For 16 crystals of space group Imm2 that contain phosphorus, volume per atom, band gap and formation energy were calculated with PBE, using SIESTA. The results are tabulated below. The mean atomic mass column comes from the chemical formula, not from the calculations.

| crystal | volume per atom (Å³) | mean atomic mass (u) | band gap (eV) | formation energy (eV/atom) |
|---|---|---|---|---|
| TaNbP2 | 16.020 | 84.0 | 0.00 | −0.9899 |
| TaNbAsP | 16.931 | 94.9 | 0.00 | −0.7789 |
| NbVAsP | 15.748 | 62.4 | 0.00 | −0.7277 |
| Al5AsP4 | 21.595 | 33.4 | 1.45 | −0.6182 |
| TaCrP2 | 14.405 | 73.7 | 0.00 | −0.6108 |
| Al2GaAsP2 | 22.082 | 43.4 | 1.52 | −0.5282 |
| Al2GaAs2P | 23.022 | 50.8 | 1.51 | −0.4859 |
| TiSnP2N6 | 13.873 | 31.3 | 0.56 | −0.4776 |
| Al2InAsP2 | 23.727 | 50.9 | 1.28 | −0.4691 |
| Al2InAs2P | 24.740 | 58.3 | 1.35 | −0.4463 |
| AlGa2As2P | 23.106 | 57.9 | 1.06 | −0.4350 |
| Ga5AsP4 | 21.769 | 54.7 | 1.22 | −0.4079 |
| Al2BAsP2 | 18.651 | 33.6 | 1.05 | −0.3734 |
| Al3Sb2P | 26.973 | 59.2 | 0.94 | −0.2914 |
| Ga3Sb2P | 27.023 | 80.6 | 0.00 | −0.2155 |
| In3Sb2P | 33.256 | 103.2 | 0.00 | −0.1377 |

Mean band gap: 1.27 eV for the 8 crystals that contain aluminium, 0.22 eV for the rest. As a rule, the band gap is smaller in crystals whose mean atomic mass is higher. An exception: Al2InAs2P has a higher mean atomic mass than TiSnP2N6 (58.3 u, 31.3 u), while its band gap of 1.35 eV is larger than the 0.56 eV of TiSnP2N6. A further case runs against the trend. Al2BAsP2 has a mean atomic mass of 33.6 u and a band gap of 1.05 eV, while Al2InAsP2 has 50.9 u and 1.28 eV, so Al2InAsP2 has the higher mean atomic mass of the two, yet its band gap is larger.

Expect slightly large volumes from PBE, and so slightly low densities.